The table below lists the density, volume per atom and maximum atomic spin moment of 10 crystals that contain copper, all calculated with LDA in SIESTA 5.4.2. Not every crystal in this set is necessarily one that can be made. Calculations like these do not settle that question, and some of the entries exist only on paper.

| crystal | density (g/cm³) | volume per atom (Å³) | max. spin moment of an atom (μB) |
|---|---|---|---|
| CoNiCuIr (P3m1) | 13.39 | 11.6 | 1.6 |
| CoNi2Cu (P2/m) | 9.76 | 10.2 | 1.5 |
| CoNiCu2 (P3m1) | 9.76 | 10.4 | 1.4 |
| CoCu3 (R-3m) | 9.78 | 10.6 | 1.4 |
| InCoCuPd (F-43m) | 10.53 | 13.6 | 0.8 |
| InCoCuAu (F-43m) | 12.65 | 14.2 | 0.6 |
| MgCd3Cu2O6 (P31m) | 6.05 | 13.4 | 0.5 |
| LiCu2F4 (spinel) | 4.60 | 10.8 | 0.4 |
| InCuSn2O6 (Pmm2) | 6.19 | 13.7 | 0.2 |
| MgZn2CuO4 (P3m1) | 5.20 | 11.3 | 0.0 |

The maximum atomic spin moment spans from 0.0 μB for MgZn2CuO4 to 1.6 μB for CoNiCuIr. The density and the maximum atomic spin moment mostly rise together here.

The tendency does not hold everywhere. Compare InCoCuAu and CoNi2Cu: the density is 12.65 g/cm³ for InCoCuAu and 9.76 g/cm³ for CoNi2Cu, while the maximum atomic spin moment is 0.6 μB for InCoCuAu and 1.5 μB for CoNi2Cu, so the maximum atomic spin moment of InCoCuAu is smaller. The mean maximum atomic spin moment is 1.5 μB for the 3 crystals that contain nickel and 0.6 μB for those that do not.